The table below gives the calculated ionisation energy, electron affinity and minimum direct gap of 10 sheets that contain sulfur, obtained with r2SCAN+D3(BJ) in VASP. The crystal structures had been relaxed beforehand with PBE+D3(BJ).

```
crystal                     form  ionisation energy (eV)  electron affinity (eV)  minimum direct gap (eV)
In2S3                   3 layers                     7.0                    6.02                      1.2
SnS2      turned 180°, S over Sn                     7.0                    5.28                      2.0
Sn3Se2S4                2 layers                     6.4                    5.22                      1.2
InS                     4 layers                     6.1                    4.63                      1.5
Sb4Te3S3            single layer                     5.3                    4.50                      1.1
Sb2Te2S                 2 layers                     4.9                    4.45                      0.5
LaBiS2O                 2 layers                     5.3                    4.44                      0.8
Bi2S2O                  2 layers                     5.1                    4.32                      0.8
GeS2                    4 layers                     5.9                    4.31                      1.8
GaInS2                  4 layers                     5.9                    4.26                      1.7
```

Crystals with a larger minimum direct gap tend to have a higher ionisation energy as well. Compare GeS2 and In2S3: 1.8 eV against 1.2 eV for the minimum direct gap, but 5.9 eV against 7.0 eV for the ionisation energy, so the ionisation energy of GeS2 is lower despite its larger minimum direct gap. SnS2 has the largest minimum direct gap in the table (2.0 eV), and Sb2Te2S the smallest minimum direct gap (0.5 eV).